## The surface energy, mean nearest-neighbour distance, density of states near the Fermi level and work function of films with (010) faces, calculated

This table holds surface energy, mean nearest-neighbour distance, density of states near the Fermi level and work function of 7 films with (010) faces, all worked out by calculation in GPAW with PBE.

| crystal | crystal structure | film | surface energy (J/m²) | mean nearest-neighbour distance (Å) | DOS within 0.2 eV of the Fermi level (states/eV per atom) | work function (eV) |
|---|---|---|---|---|---|---|
| ZrTa4C5(010) | Immm | 9.0 Å | 1.5 | 2.1670 | 0.3 | 3.433 |
| CoNiGe2(010) | Pmc2_1 | 17.9 Å | 1.8 | 2.3350 | 0.4 | 4.411 |
| PdPtSi2(010) | P2_1/m | 5.4 Å | 1.3 | 2.4056 | 0.4 | 4.662 |
| TaNbWC3(010) | Imm2 | 4.4 Å | 1.4 | 2.1343 | 0.5 | 3.666 |
| TiAl4Cu(010) | Amm2 | 7.9 Å | 1.5 | 2.6308 | 0.6 | 4.115 |
| TiPtSiGe(010) | Pmc2_1 | 13.1 Å | 1.4 | 2.5060 | 0.7 | 4.764 |
| Cu2PdPt(010) | C2/m | 4.1 Å | 1.7 | 2.5804 | 1.1 | 4.761 |

- At the top of the range in density of states near the Fermi level stands Cu2PdPt(010), with 1.1 states/eV per atom. At the bottom stands ZrTa4C5(010), with 0.3 states/eV per atom.
- The density of states near the Fermi level and the mean nearest-neighbour distance broadly rise together in this table.
- Not every pair follows the tendency. TaNbWC3(010) has a higher density of states near the Fermi level than CoNiGe2(010) (0.5 states/eV per atom and 0.4 states/eV per atom), but its mean nearest-neighbour distance is smaller (2.1343 Å and 2.3350 Å).
- The 3 crystals that contain platinum have a mean density of states near the Fermi level of 0.7 states/eV per atom. The others average 0.5 states/eV per atom.